### Crystals of space group R3m that contain oxygen compared by band gaps

This entry covers 17 crystals of space group R3m that contain oxygen. Their band gaps were calculated with LDA, using GPAW. The crystal structures had been relaxed with PBE before these calculations. The column of mean atomic mass comes from the formula, not from the calculations.

```json
[
  {"crystal": "BaPbSO", "mean atomic mass (u)": 98, "band gap (eV)": 1.760},
  {"crystal": "BaHfO2", "mean atomic mass (u)": 87, "band gap (eV)": 0.000},
  {"crystal": "Zr3Hf2Pb5O15", "mean atomic mass (u)": 76, "band gap (eV)": 2.938},
  {"crystal": "BaSnO2", "mean atomic mass (u)": 72, "band gap (eV)": 1.746},
  {"crystal": "BaSrSO", "mean atomic mass (u)": 68, "band gap (eV)": 2.070},
  {"crystal": "Zr3Ti2Pb5O15", "mean atomic mass (u)": 66, "band gap (eV)": 2.648},
  {"crystal": "PbTiO3", "mean atomic mass (u)": 61, "band gap (eV)": 2.349},
  {"crystal": "AlInHgO4", "mean atomic mass (u)": 58, "band gap (eV)": 0.000},
  {"crystal": "RbLiTa2O6", "mean atomic mass (u)": 55, "band gap (eV)": 2.589},
  {"crystal": "BaTi2PbO6", "mean atomic mass (u)": 54, "band gap (eV)": 2.556},
  {"crystal": "BaTiO3", "mean atomic mass (u)": 47, "band gap (eV)": 2.522},
  {"crystal": "GaInO3", "mean atomic mass (u)": 47, "band gap (eV)": 1.013},
  {"crystal": "K2TaNbO6", "mean atomic mass (u)": 45, "band gap (eV)": 2.183},
  {"crystal": "MgGaInO4", "mean atomic mass (u)": 39, "band gap (eV)": 1.812},
  {"crystal": "Zr2SiGeO8", "mean atomic mass (u)": 34, "band gap (eV)": 4.504},
  {"crystal": "NaNbO3", "mean atomic mass (u)": 33, "band gap (eV)": 2.356},
  {"crystal": "MgZnO2", "mean atomic mass (u)": 30, "band gap (eV)": 1.568}
]
```

The band gap hardly separates PbTiO3 (2.349 eV) from NaNbO3 (2.356 eV). The mean atomic mass does, with 61 u against 33 u. No clear link between band gap and mean atomic mass appears here. The mean band gap is 3.363 eV for the 3 crystals that contain zirconium. It is 1.752 eV for the remaining ones.

With LDA, calculated band gaps usually fall short of measured ones.